Crystals of space group R3m: mean nearest-neighbour distance, maximum zone-centre phonon frequency without LO shift and minimum optical phonon frequency

Listed below are 9 crystals of space group R3m with their mean nearest-neighbour distance, maximum zone-centre phonon frequency without LO shift and minimum optical phonon frequency, each worked out in GPAW with PBE+D3(BJ).

| crystal | mean nearest-neighbour distance (Å) | max. phonon at Γ, no LO shift (cm⁻¹) | min. optical phonon at Γ (cm⁻¹) |
|---|---|---|---|
| BiSbTe2S | 2.96 | 195.1 | 42 |
| Sb2TeSeS | 2.85 | 211.3 | 49 |
| Cd2AsBr | 2.64 | 208.4 | 28 |
| In2AsP | 2.57 | 303.6 | 45 |
| Mg2AsBr | 2.55 | 340.7 | 47 |
| Mg2PI | 2.53 | 412.7 | 49 |
| WTeS | 2.52 | 394.2 | 154 |
| Ga2TeSe | 2.52 | 292.7 | 49 |
| ReSeS | 2.44 | 362.2 | 157 |

The mean nearest-neighbour distance ranges from 2.44 Å for ReSeS up to 2.96 Å for BiSbTe2S. If you sort the crystals by minimum optical phonon frequency, the mean nearest-neighbour distance generally falls as you go, if not at every single step. Not every crystal fits, though. Sb2TeSeS has a higher minimum optical phonon frequency than In2AsP (49 cm⁻¹ against 45 cm⁻¹), yet a larger mean nearest-neighbour distance (2.85 Å against 2.57 Å).